For 11 crystals that contain calcium, we calculate the volume per atom, maximum zone-centre phonon frequency without LO shift and band gap with LDA, running the calculations in CP2K 2026.2, and collect the results in the table below.

```
crystal           structure  volume per atom (Å³)  max. phonon at Γ, no LO shift (cm⁻¹)  band gap (eV)
RbCaBr3    cubic perovskite                 33.84                                   243          3.893
Ca5SeS4                C2/m                 22.41                                   288          1.975
Ca3SbCl3              Pm-3m                 28.03                                   275          1.542
CaZnSeS                 R3m                 25.55                                   319          1.513
CaZnO2                P-4m2                 12.46                                   511          1.127
CaMnZn               P4/nmm                 19.50                                   222          0.000
CaSi2             CdI2 type                 20.36                                   438          0.000
CaScSiH               P-6m2                 17.89                                  1197          0.000
Ca6SnBiN2             Fm-3m                 22.12                                   411          0.000
Ca2CdSb                Amm2                 27.84                                   183          0.000
Ca2InSb                Amm2                 28.14                                   181          0.000
```

Sort the crystals by volume per atom, and their maximum zone-centre phonon frequencies without LO shift mostly run the other way. The trend does not hold for CaZnSeS and CaMnZn. The volume per atom of CaZnSeS (25.55 Å³) exceeds that of CaMnZn (19.50 Å³), while the maximum zone-centre phonon frequency without LO shift of CaZnSeS (319 cm⁻¹) is higher than the 222 cm⁻¹ of CaMnZn. The maximum zone-centre phonon frequency without LO shift ranges from 181 cm⁻¹ for Ca2InSb up to 1197 cm⁻¹ for CaScSiH.